**Volume per atom, elastic constant C11 and shear modulus for a set of crystals of space group I-4**

We calculate the volume per atom, elastic constant C11 and shear modulus of 11 crystals of space group I-4. We use PET-OMat-S and run the calculations in UPET. The table below shows the results.

| crystal | volume per atom (Å³) | C11 (GPa) | shear modulus (GPa) |
|---|---|---|---|
| SiGe5N8 | 11.31 | 281 | 107.36 |
| Ge5SnN8 | 12.29 | 231 | 81.69 |
| BaCaWMoO8 | 15.56 | 104 | 23.83 |
| LiBePS4 | 19.49 | 64 | 20.66 |
| Cu2SiSnP4 | 19.74 | 94 | 22.44 |
| Si9Pb | 21.95 | 135 | 50.73 |
| LiAlSn2P4 | 23.39 | 78 | 29.85 |
| MgZnCd2S4 | 23.77 | 74 | 21.55 |
| MgZnCd2Se4 | 27.45 | 62 | 18.47 |
| Cd2GePbAs4 | 28.76 | 60 | 19.48 |
| SrCdSn2P4 | 28.87 | 70 | 10.53 |

The volume per atom ranges from 11.31 Å³ for SiGe5N8 to 28.87 Å³ for SrCdSn2P4. The table shows a trend. The volume per atom is usually smaller in crystals whose shear modulus is higher. An exception is LiAlSn2P4 against LiBePS4. Its shear modulus is higher (29.85 GPa against 20.66 GPa), yet its volume per atom is larger (23.39 Å³ against 19.49 Å³). Another exception comes from Si9Pb and BaCaWMoO8. The shear modulus of Si9Pb is 50.73 GPa, and that of BaCaWMoO8 is 23.83 GPa. So Si9Pb has the higher shear modulus. Still, its volume per atom of 21.95 Å³ is larger than the 15.56 Å³ of BaCaWMoO8. The 4 crystals that contain cadmium have a mean volume per atom of 27.21 Å³. The others have a mean of 17.68 Å³.